Here are outward shift of the neighbours, maximum shift of a host atom and gap between filled and empty levels for 12 sulfur vacancies in crystals that contain sulfur. None of these are measured. They were calculated with r2SCAN in the unnamed plane-wave code.

| crystal | crystal structure | defect | mean outward shift of neighbours (Å) | max. shift of a host atom (Å) | gap between filled and empty levels (eV) |
|---|---|---|---|---|---|
| W2MoSeS5 | – | S vacancy (site 3 of 5), sheet, cell of 26 atoms | 0.0 | 0.069 | 0.94 |
| Bi2SO2 | I4/mmm | S vacancy, cell of 24 atoms | 0.0 | 0.069 | 0.00 |
| BeS | zinc blende | S vacancy, cell of 53 atoms | −0.1 | 0.096 | 2.39 |
| TaNbWSe4S2 | – | S vacancy (next to 2 Ta and 1 W), sheet, cell of 26 atoms | −0.1 | 0.124 | 0.19 |
| Pb7TeSeS5 | R3m | S vacancy (site 3 of 5), cell of 41 atoms | −0.1 | 0.185 | 0.57 |
| SiS2 | I-42d | S vacancy, cell of 23 atoms | −0.3 | 0.493 | 3.09 |
| Zn3Cd4SeS6 | R3m | S vacancy (site 6 of 6), cell of 41 atoms | −0.3 | 0.506 | 1.33 |
| BaS2 | C2/c | S vacancy, cell of 23 atoms | −0.5 | 0.509 | 1.91 |
| Zn3CdSeS3 | Cm | S vacancy (site 3 of 3), +1.6% biaxial strain in the (001) plane, cell of 31 atoms | −0.1 | 1.055 | 1.73 |
| AgHgAsS3 | Cc | S vacancy (next to 2 Ag, 1 As and 1 Hg), cell of 35 atoms | −0.3 | 1.162 | 1.10 |
| Hg5Te2S3 | R3m | S vacancy (site 2 of 3), cell of 29 atoms | −0.1 | 2.308 | 0.00 |
| Ge4Te3S | Cm | S vacancy, cell of 31 atoms | −0.7 | 2.350 | 0.00 |

Compare outward shift of the neighbours and maximum shift of a host atom. In most cases, the crystal with the larger outward shift of the neighbours has the smaller maximum shift of a host atom. The tendency does not hold for the S vacancy in Hg5Te2S3 and the S vacancy in SiS2. The outward shift of the neighbours is −0.1 Å for the S vacancy in Hg5Te2S3 and −0.3 Å for the S vacancy in SiS2. The maximum shift of a host atom is 2.308 Å for the S vacancy in Hg5Te2S3 and 0.493 Å for the S vacancy in SiS2, so larger for the S vacancy in Hg5Te2S3. Consider the 3 crystals that contain tellurium. On average their maximum shift of a host atom is 1.614 Å. The remaining crystals average 0.454 Å.